Calculations with PBE in the unnamed code provide the surface energy and mean nearest-neighbour distance of 11 films that contain tellurium, which are set out in the table below.

```json
[
  {"crystal": "Al2TeC(11-20)", "crystal structure": "R3m", "film": "7.2 Å", "surface energy (J/m²)": 0.452, "mean nearest-neighbour distance (Å)": 2.098},
  {"crystal": "Zn3Cd3TeSe3S2(10-10)", "crystal structure": "P31m", "film": "6.3 Å", "surface energy (J/m²)": 0.272, "mean nearest-neighbour distance (Å)": 2.424},
  {"crystal": "Ni3Te2(010)", "crystal structure": "P2_1/m", "film": "5.7 Å", "surface energy (J/m²)": 0.705, "mean nearest-neighbour distance (Å)": 2.427},
  {"crystal": "Mg4Te3Se(11-20)", "crystal structure": "P3m1", "film": "9.0 Å", "surface energy (J/m²)": 0.278, "mean nearest-neighbour distance (Å)": 2.679},
  {"crystal": "Cd2TeSe(11-20)", "crystal structure": "P3m1", "film": "9.1 Å", "surface energy (J/m²)": 0.167, "mean nearest-neighbour distance (Å)": 2.681},
  {"crystal": "Zr3Te2S(10-10)", "crystal structure": "R32", "film": "7.4 Å", "surface energy (J/m²)": 1.001, "mean nearest-neighbour distance (Å)": 2.694},
  {"crystal": "InMo3Te3(0001)", "crystal structure": "P6_3/m", "film": "4.6 Å", "surface energy (J/m²)": 0.750, "mean nearest-neighbour distance (Å)": 2.731},
  {"crystal": "GeSnSb2Te5(010)", "crystal structure": "Cm", "film": "9.3 Å", "surface energy (J/m²)": 0.173, "mean nearest-neighbour distance (Å)": 2.883},
  {"crystal": "ErTlTeSe(11-20)", "crystal structure": "R3m", "film": "4.3 Å", "surface energy (J/m²)": 0.288, "mean nearest-neighbour distance (Å)": 2.884},
  {"crystal": "Rb2NiTe2(010)", "crystal structure": "Immm", "film": "8.2 Å", "surface energy (J/m²)": 0.285, "mean nearest-neighbour distance (Å)": 2.909},
  {"crystal": "TlBiTe2(10-10)", "crystal structure": "R-3m", "film": "7.9 Å", "surface energy (J/m²)": 0.272, "mean nearest-neighbour distance (Å)": 3.037}
]
```

Of all the crystals listed, TlBiTe2(10-10) shows the largest mean nearest-neighbour distance (3.037 Å), while the smallest mean nearest-neighbour distance belongs to Al2TeC(11-20) (2.098 Å). No clear relation between the mean nearest-neighbour distance and the surface energy emerges from these results. Cd2TeSe(11-20) and Zr3Te2S(10-10) share almost the same mean nearest-neighbour distance (2.681 Å as against 2.694 Å), and yet the surface energy of Cd2TeSe(11-20), 0.167 J/m², stands clearly apart from the 1.001 J/m² of Zr3Te2S(10-10).